The following electron affinity and minimum direct gap of 7 films with (001) faces were calculated with VASP 6.6.1 at the r2SCAN+D3(BJ) level. The crystal structures were relaxed beforehand with r2SCAN.

```
crystal      crystal structure    film  electron affinity (eV)  minimum direct gap (eV)
GeO2(001)             P4_12_12  10.8 Å                     5.6                      2.8
CdO(001)             rock salt  18.8 Å                     4.8                      1.5
SiGeO4(001)            P-42_1m  11.2 Å                     5.0                      1.7
Sb2O3(001)                Pccn  10.8 Å                     3.3                      2.3
MgF2(001)               rutile   7.5 Å                     1.3                      6.9
PbF2(001)             P4_12_12  10.0 Å                     2.2                      4.5
CaSO4(001)                Cmcm  14.0 Å                     1.1                      7.0
```

The electron affinities span 1.1 eV (CaSO4(001)) to 5.6 eV (GeO2(001)). Where the minimum direct gap is larger, the electron affinity is mostly smaller. GeO2(001) and CdO(001) go against this tendency: GeO2(001) has the larger minimum direct gap (2.8 eV against 1.5 eV), yet its electron affinity is larger (5.6 eV against 4.8 eV).